Band gap, mean nearest-neighbour distance and electron affinity for a set of films with (100) faces that contain oxygen

Table contents: band gap, mean nearest-neighbour distance and electron affinity of 7 films with (100) faces that contain oxygen, from r2SCAN calculations performed with VASP.

| crystal | crystal structure | film | band gap (eV) | mean nearest-neighbour distance (Å) | electron affinity (eV) |
|---|---|---|---|---|---|
| SiO2(100) | I4_1/amd | 3.5 Å | 5.874 | 1.679 | 2.55 |
| ZrO2(100) | C2/m | 12.6 Å | 4.794 | 2.003 | 2.65 |
| NbVBi2O8(100) | I-4m2 | 3.7 Å | 3.689 | 1.855 | 3.89 |
| ScTaO4(100) | I-4m2 | 5.9 Å | 2.632 | 1.935 | 3.89 |
| ThSO(100) | P4/nmm | 7.9 Å | 2.601 | 2.484 | 2.59 |
| HfSnO4(100) | Cmmm | 13.4 Å | 2.001 | 2.020 | 5.76 |
| TaNO(100) | P2_1/c | 4.9 Å | 1.488 | 1.954 | 5.40 |

HfSnO4(100) has the largest electron affinity in the table (5.76 eV), and SiO2(100) has the smallest electron affinity (2.55 eV). In most cases the band gap is smaller where the electron affinity is larger. NbVBi2O8(100) deviates from this trend: its electron affinity (3.89 eV) exceeds that of ThSO(100) (2.59 eV), yet its band gap (3.689 eV) is larger than that of ThSO(100) (2.601 eV).